### Table of density, minimum direct gap and mean nearest-neighbour distance for crystals of two elements

For 16 crystals of two elements, the table gives the density, minimum direct gap and mean nearest-neighbour distance, all calculated in CP2K 2026.2 at the optB88-vdW level.

```
crystal,structure,density (g/cm³),minimum direct gap (eV),mean nearest-neighbour distance (Å)
LiF,rock salt,2.59,9.16,2.025
SiO2,I-42d,2.32,6.56,1.628
AlN,zinc blende,3.21,4.44,1.902
SiC,wurtzite,3.18,4.35,1.892
AlN,wurtzite,3.24,4.32,1.895
ZrO2,fluorite,6.09,3.81,2.218
SiC3,R3m,3.23,3.58,1.657
Nb2O5,P2_1/m,4.94,2.75,1.859
Nb2O5,C2/c,5.14,2.68,1.876
BaSe,rock salt,4.82,2.35,3.340
TiCl4,P2/c,2.59,2.33,2.259
Rb2O,antifluorite,3.98,2.21,2.936
SnS2,P6_3mc,4.28,1.14,2.628
Si5Ge3,Cmm2,3.44,0.56,2.398
CdSe,wurtzite,5.30,0.43,2.689
Si3Ge5,Cm,4.11,0.25,2.420
```

The minimum direct gap ranges from 0.25 eV for Si3Ge5 up to 9.16 eV for LiF. The mean nearest-neighbour distance and the minimum direct gap mostly move in opposite directions, so a larger mean nearest-neighbour distance usually means a smaller minimum direct gap. LiF doesn't follow this tendency: its mean nearest-neighbour distance is larger than that of SiC3 (2.025 Å against 1.657 Å), yet its minimum direct gap is larger (9.16 eV against 3.58 eV).